# Table of density of states near the Fermi level and distance to the site's neighbours for point defects in crystals that contain tin

We consider 9 point defects in crystals that contain tin. Their density of states near the Fermi level and distance to the site's neighbours were computed in VASP at the PBE level and are listed below.

```
crystal,crystal structure,defect,DOS within 0.4 eV of the Fermi level (states/eV per atom),mean distance to neighbours (Å)
Si3Sn,Cm,16.7% Al,0.13,2.503
AuSn4,Ccce,25% Ag,0.43,2.941
Si5GeSnC5,P3m1,20% B,0.16,2.130
SiSn,R3m,20% Ga,0.25,2.638
ScSn2,I4_1/amd,25% Hf,0.45,3.257
Ge3Sn,P3m1,25% P,0.24,2.487
LiPd2Sn,Heusler,"Au-doped, cell of 32 atoms",0.40,2.778
CuAg2Sn,Pmm2,25% Ga,0.27,2.853
AuPdSn2,P-3m1,"Ge-doped, cell of 36 atoms",0.42,2.866
```

Among these crystals, the density of states near the Fermi level of ScSn2 with 25% Hf is highest, namely 0.45 states/eV per atom. That of Si3Sn with 16.7% Al is lowest, namely 0.13 states/eV per atom. On the whole, the density of states near the Fermi level is higher where the distance to the site's neighbours is larger. This is a tendency, not a law.

Si3Sn with 16.7% Al is an exception. Its distance to the site's neighbours is larger than that of Si5GeSnC5 with 20% B (2.503 Å against 2.130 Å). Yet its density of states near the Fermi level, 0.13 states/eV per atom, is lower than that of Si5GeSnC5 with 20% B, 0.16 states/eV per atom. Take CuAg2Sn with 25% Ga, with a distance to the site's neighbours of 2.853 Å, and Ge-doped AuPdSn2, with 2.866 Å. The two are close. The density of states near the Fermi level, at 0.27 states/eV per atom and 0.42 states/eV per atom, is not.